A comparison of longitudinal speed of sound, mean nearest-neighbour distance and minimum optical phonon frequency across crystals of space group P2_1/c that contain oxygen

This table collects calculated longitudinal speed of sound, mean nearest-neighbour distance and minimum optical phonon frequency for 6 crystals of space group P2_1/c that contain oxygen. The calculations were carried out in LAMMPS 22 Jul 2025 with rigid-ion Morse.

| crystal | longitudinal speed of sound (km/s) | mean nearest-neighbour distance (Å) | min. optical phonon at Γ (cm⁻¹) |
|---|---|---|---|
| ZrGeO4 | 8.8 | 1.91 | 166.18 |
| Sc2ZnSiO6 | 8.1 | 1.89 | 86.41 |
| Ca2GeO4 | 5.6 | 1.88 | 82.78 |
| MgSc2GeO6 | 7.9 | 1.93 | 77.18 |
| Zn2SiSnO6 | 7.2 | 1.89 | 68.42 |
| BaZrAl2O6 | 7.1 | 1.84 | 30.61 |

Looking at the longitudinal speed of sound, the two ends of the range are ZrGeO4 at 8.8 km/s and Ca2GeO4 at 5.6 km/s. There is a general tendency for the longitudinal speed of sound to be higher where the mean nearest-neighbour distance is larger. Ca2GeO4 and BaZrAl2O6 are a case where the tendency fails, since Ca2GeO4 has the larger mean nearest-neighbour distance (1.88 Å compared with 1.84 Å) but a longitudinal speed of sound that is lower (5.6 km/s compared with 7.1 km/s).